Data brief: estimated Vickers hardness and Debye temperature of crystals of three elements

Each row is one of 16 crystals of three elements. The columns give estimated Vickers hardness and Debye temperature. Every value was calculated with PBEsol, using the unnamed code.

| crystal | structure | estimated Vickers hardness (GPa) | elastic Debye temperature (K) |
|---|---|---|---|
| Ga5SbAs4 | Imm2 | 6 | 312.9 |
| AlInP2 | I-42d | 6 | 377.6 |
| AlIn4Sb5 | R3m | 3 | 206.4 |
| Al4GaP5 | R3m | 7 | 505.2 |
| Ga3In2As5 | C2 | 5 | 281.8 |
| Ga3B2P5 | R3m | 10 | 547.6 |
| Al7As6P | R3 | 6 | 396.9 |
| Al5AsP4 | I-4 | 7 | 492.6 |
| Al2AsP | Pmn2_1 | 6 | 443.0 |
| GaIn3N4 | Pm | 9 | 413.3 |
| Si2Ge3C | P3m1 | 7 | 412.8 |
| Ga7As6P | R3 | 7 | 345.0 |
| In5As2P3 | Imm2 | 5 | 269.3 |
| Al5As2P3 | Imm2 | 7 | 458.2 |
| Al6As5P | Cm | 6 | 400.0 |
| GaIn5P6 | P31m | 5 | 309.2 |

No crystal here exceeds Ga3B2P5 in Debye temperature, at 547.6 K. None falls below AlIn4Sb5, at 206.4 K. The trend is positive. A higher estimated Vickers hardness usually comes with a higher Debye temperature.

Not every pair fits. For Ga7As6P, the estimated Vickers hardness is 7 GPa, higher than the 6 GPa of Al2AsP. Its Debye temperature of 345.0 K is lower than the 443.0 K of Al2AsP. Another departure involves GaIn3N4 and Al4GaP5. With 9 GPa, GaIn3N4 exceeds the 7 GPa of Al4GaP5 in estimated Vickers hardness. The Debye temperature of GaIn3N4 still does not follow. At 413.3 K, it is lower than the 505.2 K of Al4GaP5. A mean Debye temperature of 309.6 K holds for the 6 crystals that contain indium. The remaining ones average 431.4 K.